**Calculated band gap, formation energy, volume per atom and density of crystals that contain lanthanum**

Take 7 crystals that contain lanthanum. Their band gap, formation energy, volume per atom and density, as listed below, were obtained from PBE+D3(BJ) calculations in the unnamed code.

| crystal | structure | band gap (eV) | formation energy (eV/atom) | volume per atom (Å³) | density (g/cm³) |
|---|---|---|---|---|---|
| La3YI4O4 | I4mm | 3.25 | −2.971 | 25.2 | 5.9 |
| LaYI2O2 | Imma | 3.52 | −2.959 | 24.7 | 5.8 |
| LaBiI2O2 | P4mm | 1.65 | −2.063 | 25.1 | 7.0 |
| LaBiSe2O | P4/nmm | 0.74 | −1.764 | 24.7 | 7.0 |
| LaTe2 | P4/nmm | 0.00 | −1.443 | 30.9 | 7.1 |
| LaTe2 | P6_3/mmc | 0.00 | −1.035 | 36.2 | 6.0 |
| LaTe2 | Pa-3 | 0.00 | −1.005 | 37.9 | 5.8 |

Now compare the formation energy with the band gap. Crystals whose formation energy is higher mostly have a smaller band gap. This is a tendency, not a strict rule. LaYI2O2 and La3YI4O4 break the pattern. The formation energy of LaYI2O2 is higher: −2.959 eV/atom against −2.971 eV/atom. But its band gap is larger: 3.52 eV against 3.25 eV.

Group the crystals. The 3 that contain iodine have a mean formation energy of −2.664 eV/atom. The remaining ones have a mean of −1.312 eV/atom. In the table, LaTe2 (Pa-3) has the highest formation energy. That value is −1.005 eV/atom. At the other end sits La3YI4O4, with −2.971 eV/atom.